Here are calculated values for 14 crystals that contain strontium, covering volume per atom, maximum zone-centre phonon frequency without LO shift and density, obtained with MACE-MPA-0 using MACE 0.3.16.

```
crystal             volume per atom (Å³)  max. phonon at Γ, no LO shift (cm⁻¹)  density (g/cm³)
Sr2PtWO6 (I4/m)                   14.169                                   767            7.620
SrCaSb (I4/mmm)                   34.785                                   198            3.970
Sr3Hf2SnO9 (P-3m1)                14.029                                   797            6.964
BaSrCuO3 (C2/m)                   16.224                                   481            5.740
Ba3SrBr4O2 (Cm)                   32.114                                   416            4.401
BaSrZrTiO6 (Pmmm)                 13.864                                   744            5.510
BaSrHfTiO6 (F-43m)                13.582                                   780            6.691
Sr2HfMnO6 (P4/mmm)                13.004                                   716            6.444
SrSn2As2 (R-3m)                   28.431                                   176            5.547
SrCaNb2O6 (Pmm2)                  13.466                                   584            5.050
SrMgTe2 (P4/mmm)                  33.051                                   159            4.611
SrTi2PbO6 (I-42m)                 12.414                                   773            6.508
Sr2HfRuO6 (I4/m)                  13.268                                   730            6.893
SrCaGaSbO6 (I-4)                  12.354                                   730            5.581
```

The maximum zone-centre phonon frequency without LO shift is highest for Sr3Hf2SnO9, at 797 cm⁻¹, and lowest for SrMgTe2, at 159 cm⁻¹. On the whole, a higher density goes along with a higher maximum zone-centre phonon frequency without LO shift in this set. One pair that goes against the trend is BaSrCuO3 and BaSrZrTiO6. The density is 5.740 g/cm³ for BaSrCuO3 and 5.510 g/cm³ for BaSrZrTiO6, while the maximum zone-centre phonon frequency without LO shift is 481 cm⁻¹ and 744 cm⁻¹, so the maximum zone-centre phonon frequency without LO shift of BaSrCuO3 is lower despite its higher density. The same happens with Sr2PtWO6 and BaSrHfTiO6, where Sr2PtWO6 has a higher density of 7.620 g/cm³ against 6.691 g/cm³ for BaSrHfTiO6 and still ends up with a lower maximum zone-centre phonon frequency without LO shift, 767 cm⁻¹ as opposed to 780 cm⁻¹. Splitting the table, the 11 crystals that contain oxygen come to a mean maximum zone-centre phonon frequency without LO shift of 683 cm⁻¹, and the others to 178 cm⁻¹.